We calculated the net spin moments per atom of 13 crystals that contain selenium with PBE, using SIESTA, and list them in the following table. Crystal structures were taken from earlier PBEsol relaxations. The listed mean atomic mass derives from composition alone, not from the calculations.

```
crystal              net moment per atom (μB)  mean atomic mass (u)
VSeO (Cmmm)                             0.340                    49
MnCdTeSe (R3m)                          1.250                    93
MnGe3TeSe3 (P4/mmm)                     0.623                    80
NbVSe2O2 (Cmmm)                         0.000                    56
Cr3Te2Se (P-6m2)                        1.988                    82
ZrHf2V2Se10 (R3m)                       0.251                    89
MnTeSe (P2_1/c)                         0.319                    87
MgCr2Se4 (spinel)                       0.857                    63
Cr2GaCuSe6 (R3)                         0.438                    71
LiVSe2 (R-3m)                           0.500                    54
FeCuSe2 (P-42m)                         0.000                    69
MnSe (NiAs type)                        2.031                    67
VSbSe2O2 (Cmmm)                         0.000                    60
```

Within these crystals, the mean atomic mass gives little guide to the net spin moment per atom. The 5 crystals that contain vanadium have a mean net spin moment per atom of 0.218 μB, the others one of 0.938 μB. Whether each of these crystals can actually be made is not settled by such calculations, and some are known only in theory.